Calculated elastic constant C33 and density for crystals of space group R3m

Below are elastic constant C33 and density of 19 crystals of space group R3m. We calculated them with UPET at the PET-OMat-S level.

```
crystal       C33 (GPa)  density (g/cm³)
TaWSiC            292.2           12.326
CrCd2FePt2         89.6            9.718
InPd2BiSb2         94.5            8.845
ZnHgTeSe           78.6            6.508
NbVSiN            260.3            6.018
TiMoSiC           259.1            5.852
Ga4InSb3N2        106.3            5.652
CaFe4HgO8         198.0            5.604
Li4In2CoAg         96.8            5.396
ZrTiSiN           253.8            5.303
Ti2AlNi2P         258.8            5.106
Co2Ni2RuSi10      225.9            5.081
GaAlN2            394.9            4.625
Al3Ga2SbAs4       122.5            4.273
AlBAsN            318.4            4.149
Al4BSb2As3        136.7            4.019
Si7GeC8           511.4            3.547
Mg2AsI             15.5            3.138
Si9Ge             178.5            2.610
```

We see no clear pattern between density and elastic constant C33 in this set.